## Films with (100) faces that contain nickel, calculated net spin moment per atom and work function

All values in this table were calculated with PBEsol, using GPAW. It covers the net spin moment per atom and work function of 12 films with (100) faces that contain nickel.

```
crystal,crystal structure,film,net moment per atom (μB),work function (eV)
Ni3Pd2Pt(100),–,"13 Å, Pt at the surface",0.555,5.498
Ni3Pd(100),Pmmn,8.3 Å,0.605,5.212
Ni2Pd(100),Immm,3.9 Å,0.636,4.686
FeNi2Pd(100),I4/mmm,7.3 Å,1.194,4.799
FeNi3(100),I4/mmm,7.0 Å,1.212,4.832
Fe2Ni5(100),C2/m,5.0 Å,1.292,4.854
Fe2Ni3(100),C2/m,10.7 Å,1.472,4.431
Co4Ni(100),C2/m,10.6 Å,1.474,4.661
Fe3Ni2Pt(100),C2/m,3.8 Å,1.716,4.262
FeCoNi(100),I4mm,3.7 Å,1.812,4.450
Fe2CoNi(100),Pmma,5.3 Å,2.003,4.812
Fe4Ni(100),C2/m,5.7 Å,2.326,4.208
```

A larger net spin moment per atom mostly went together with a smaller work function. Against the tendency, Fe2CoNi(100) shows a larger net spin moment per atom than Fe2Ni3(100) (2.003 μB vs. 1.472 μB), while its work function is larger (4.812 eV vs. 4.431 eV). Another departure from the tendency was recorded for Fe2Ni5(100) against Ni2Pd(100). Although Fe2Ni5(100) had the larger net spin moment per atom of the two (1.292 μB versus 0.636 μB), its work function was larger than that of Ni2Pd(100) (4.854 eV versus 4.686 eV). The 4 crystals that contain palladium had a mean work function of 5.049 eV, the others one of 4.564 eV. The work function ranged from 4.208 eV for Fe4Ni(100) to 5.498 eV for Ni3Pd2Pt(100).